Calculated band gaps of crystals that contain oxygen

Calculations with HSE06, performed in the unnamed code, provide the band gaps of the 13 crystals that contain oxygen gathered in the following table. All calculations start from crystal structures that were first relaxed with PBEsol. The mean atomic mass listed in the table follows from the formula alone and was not computed.

```
crystal            mean atomic mass (u)  band gap (eV)
WMoO6 (P4/nmm)                       47          1.237
MgPbO3 (R3c)                         56          2.058
WMo2O9 (P-3m1)                       43          1.076
Zr2TiO6 (C222)                       36          5.884
RuWO5 (I4mm)                         52          0.000
Ca2TiVO6 (P4/mmm)                    27          0.000
WO2 (P4_2/mnm)                       72          0.000
ZnO (rock salt)                      41          2.739
TiNb2VO8 (Immm)                      34          0.000
InAuO (Cmme)                        109          0.000
La2O3 (P-3m1)                        65          5.341
Hf2TiSiO8 (I-4m2)                    47          5.595
TiVO4 (I-4m2)                        27          0.000
```

Knowing the mean atomic mass of a crystal in this set says little about its band gap. The mean band gap is 0.000 eV among the 3 crystals that contain vanadium and 2.393 eV among the remaining ones.